Listed here are the effective hole mass, volume per atom and band gap of 6 crystals that contain strontium, each value calculated with PW91 in GPAW.

```
crystal,structure,hole mass (mₑ),volume per atom (Å³),band gap (eV)
Sr2InAgO4,P4/mmm,0.6,18.1,1.16
Sr2P2CCl2,C2/m,0.9,27.5,1.62
SrTiAl2O6,R32,1.4,10.4,1.87
SrSe,rock salt,0.4,31.2,2.28
Ba2SrO3,P-3m1,1.3,20.4,2.47
SrPbF4,R-3m,5.1,17.2,4.62
```

Crystals with a larger effective hole mass mostly have a smaller volume per atom. I note Sr2P2CCl2 and Sr2InAgO4 as one departure from the rule. The effective hole mass of Sr2P2CCl2 (0.9 mₑ) is larger than that of Sr2InAgO4 (0.6 mₑ), and still its volume per atom, 27.5 Å³, is larger than 18.1 Å³. No crystal here has a volume per atom above that of SrSe (31.2 Å³) or below that of SrTiAl2O6 (10.4 Å³). The 3 crystals that contain oxygen have a mean volume per atom of 16.3 Å³, the others one of 25.3 Å³.